## Computed formation energy and band gap on the k-point mesh for crystals that contain sulfur

The following table holds formation energy and band gap on the k-point mesh of 16 crystals that contain sulfur, as computed with PBE in VASP. A gap below 0.1 eV counts as zero.

```
crystal,formation energy (eV/atom),gap on the k-point mesh (eV)
RbSmFeS3 (Cmcm),-1.56,0.00
Tm2NiS4 (spinel),-1.70,0.00
Ho2VS5 (Pbam),-1.81,0.00
Dy3AlCoS7 (P6_3),-1.85,0.00
Er2Fe2GeS7 (P-42_1m),-1.19,0.00
Ba2SmMnS5 (Cmc2_1),-1.95,0.00
Tm4FeSeS6 (Cm),-1.96,0.23
NdCrS3 (Pnma),-1.70,0.36
Ho4MnS7 (Cm),-2.08,0.64
Tm4MnS7 (Cm),-2.08,0.69
Er2MnS4 (P2_1),-1.89,0.73
Tm6MnGe2S14 (P3),-1.77,0.88
Er6MnSi2S14 (P3),-1.87,0.99
DyMg2Cr3S8 (R-3m),-1.40,1.12
Nd3MnGaS7 (P6_3),-1.84,1.13
Nd3MnAlS7 (P6_3),-1.93,1.15
```

A close match in band gap on the k-point mesh (1.12 eV for DyMg2Cr3S8, 1.13 eV for Nd3MnGaS7) goes with a clear difference in formation energy (-1.40 eV/atom against -1.84 eV/atom). In this table the band gap on the k-point mesh and the formation energy show no clear relation. The 8 crystals that contain manganese have a mean band gap on the k-point mesh of 0.78 eV. The others average 0.21 eV.